Calculated elastic constant C44 and transverse speed of sound for crystals of four elements

For 9 crystals of four elements, elastic constant C44 and transverse speed of sound were calculated with r2SCAN+D3(BJ) in GPAW. The table sums up what came out.

```
crystal     structure  C44 (GPa)  transverse speed of sound (km/s)
ZnHg2Te2S        P3m1      13.48                               1.3
ZnCd2Te2S        P3m1      13.61                               1.6
Na2Ag2TeSe       P4mm      14.78                               1.7
Mg3HgSe2S2       P3m1      14.82                               2.0
Zn3HgSe2S2       P3m1      21.96                               2.1
AlGaInSb3        P3m1      22.82                               2.3
AlGaInAs3        P3m1      30.45                               2.8
AlGaInP3         P3m1      40.19                               3.5
Al3BAs2P2        P3m1      42.37                               4.0
```

Al3BAs2P2 comes out on top for transverse speed of sound with 4.0 km/s, while ZnHg2Te2S sits at the bottom with 1.3 km/s. The ranking by transverse speed of sound matches the ranking by elastic constant C44 all the way through.